In the table, 6 films with (11-20) faces appear with their work function and density of states near the Fermi level. Each value was calculated with MS2 in GPAW. All crystal structures had been relaxed beforehand with PBEsol.

| crystal | crystal structure | film | work function (eV) | DOS within 0.2 eV of the Fermi level (states/eV per atom) |
|---|---|---|---|---|
| Si2GeC(11-20) | P3m1 | 5.1 Å | 5.0 | 0.42 |
| In2AsP(11-20) | R-3m | 5.9 Å | 4.7 | 0.70 |
| CaAlSi(11-20) | – | 10 Å, Ca at the surface | 4.3 | 0.41 |
| MnBi(11-20) | NiAs type | 4.2 Å | 4.3 | 0.56 |
| Al4CoRu(11-20) | R-3m | 4.0 Å | 4.2 | 0.53 |
| Ti2SnO3(11-20) | – | 8 Å, Sn at the surface | 3.8 | 0.47 |

Knowing the density of states near the Fermi level of a crystal in this set did not tell us much about its work function. At one end of the range stood Si2GeC(11-20), with a work function of 5.0 eV, the largest work function in the table. At the other end stood Ti2SnO3(11-20), with 3.8 eV.